### Data for crystals of three elements: Poisson's ratio, elastic constant C12 and transverse speed of sound

Listed here are the Poisson's ratio, elastic constant C12 and transverse speed of sound of 13 crystals of three elements, each value calculated with PBE in VASP.

\begin{tabular}{lrrr}
\hline
crystal & Poisson's ratio & C12 (GPa) & transverse speed of sound (km/s) \\
\hline
ZrVN2 (P4/mmm) & 0.2478 & 193.58 & 4.63 \\
Hf5SiN8 (F-43m) & 0.2936 & 154.35 & 3.30 \\
Ta2SeC (P-6m2) & 0.2351 & 134.71 & 3.29 \\
ZrTiC2 (P4/mmm) & 0.2081 & 133.81 & 5.35 \\
Hf5C2N3 (R-3m) & 0.2083 & 125.78 & 3.74 \\
InBiN2 (P4/mmm) & 0.2714 & 92.43 & 2.74 \\
ZrTeO (P2\_13) & 0.3475 & 92.19 & 2.32 \\
LuPtBi (half-Heusler) & 0.3095 & 66.74 & 1.77 \\
Zn3HgSe4 (P3m1) & 0.3181 & 38.35 & 1.91 \\
Al3SbAs2 (P3m1) & 0.2538 & 35.48 & 3.04 \\
Sr2AsH (P4/mmm) & 0.2166 & 27.67 & 2.53 \\
TlBiTe2 (R-3m) & 0.2493 & 14.40 & 1.50 \\
K2ReI6 (Fm-3m) & 0.3188 & 7.45 & 0.92 \\
\hline
\end{tabular}

In this table the highest elastic constant C12 belongs to ZrVN2, with 193.58 GPa, and the lowest elastic constant C12 to K2ReI6, with 7.45 GPa. Crystals with a higher elastic constant C12 mostly have a higher transverse speed of sound as well. I note ZrTeO and Al3SbAs2 as one departure from the rule. The elastic constant C12 of ZrTeO (92.19 GPa) is higher than that of Al3SbAs2 (35.48 GPa), and still its transverse speed of sound, 2.32 km/s, is lower than 3.04 km/s. In elastic constant C12, Ta2SeC and ZrTiC2 are almost equal, at 134.71 GPa and 133.81 GPa. In transverse speed of sound they are not, at 3.29 km/s and 5.35 km/s. I split the table into the 4 crystals that contain nitrogen and the others. The mean elastic constant C12 is 141.53 GPa for the first group and 61.20 GPa for the second.